## Longitudinal speed of sound, formation energy, density and transverse speed of sound for a set of crystals that contain cadmium

For each of 19 crystals that contain cadmium, longitudinal speed of sound, formation energy, density and transverse speed of sound are given. These were obtained with MACE-MPA-0+D3(BJ), run in MACE 0.3.16.

| crystal | structure | longitudinal speed of sound (km/s) | formation energy (eV/atom) | density (g/cm³) | transverse speed of sound (km/s) |
|---|---|---|---|---|---|
| Cd5Hg3Te6SeS | P1 | 2.989 | -0.3041 | 6.42 | 1.38 |
| ZnCdHg2Te4 | Pmm2 | 2.994 | -0.2254 | 6.76 | 1.42 |
| CdTe | zinc blende | 3.033 | -0.3561 | 5.68 | 1.36 |
| CdSn5O6 | Cm | 3.411 | -1.4110 | 6.16 | 1.64 |
| InCdSbS | R3m | 3.541 | -0.3156 | 5.27 | 1.63 |
| Al2CdTe4 | spinel | 3.664 | -0.3518 | 5.58 | 1.72 |
| Cd3Te3O10 | P2_1 | 3.803 | -1.2727 | 6.17 | 1.91 |
| Cd3S3O10 | P2_1 | 4.043 | -1.4913 | 4.51 | 1.89 |
| Zn3Cd2HgS6 | P3m1 | 4.239 | -0.6621 | 5.03 | 1.96 |
| Zn3Cd2HgS6 | Pm | 4.363 | -0.6814 | 5.05 | 2.06 |
| CdS | rock salt | 4.619 | -0.6352 | 5.98 | 2.40 |
| Mg2ZnCd2S5 | Imm2 | 4.883 | -1.0391 | 3.62 | 2.23 |
| Zn2Cd2GePbO8 | Pmm2 | 5.135 | -1.3999 | 7.03 | 2.39 |
| ZnCdSiO4 | I2_12_12_1 | 5.239 | -2.0847 | 5.01 | 2.26 |
| MgZn4CdO6 | Cm | 5.614 | -1.6907 | 5.36 | 2.54 |
| CaCdSn2O6 | R3 | 5.816 | -2.1116 | 6.02 | 2.93 |
| MgGa2In2CdO8 | Pm | 5.839 | -1.9650 | 6.03 | 2.74 |
| Mg3Zn4CdO8 | Pm | 6.016 | -1.9855 | 4.77 | 2.75 |
| ZnGa4CdO8 | F-43m | 6.282 | -1.9188 | 6.23 | 3.11 |

ZnGa4CdO8 has the highest longitudinal speed of sound in the table, at 6.282 km/s. Cd5Hg3Te6SeS has the lowest, at 2.989 km/s. Where the longitudinal speed of sound is higher, the transverse speed of sound is usually higher as well. The trend is not followed by ZnCdSiO4 and CdS. The longitudinal speed of sound of ZnCdSiO4 is higher (5.239 km/s, against 4.619 km/s for CdS), while the transverse speed of sound of ZnCdSiO4, at 2.26 km/s, is lower than the 2.40 km/s of CdS.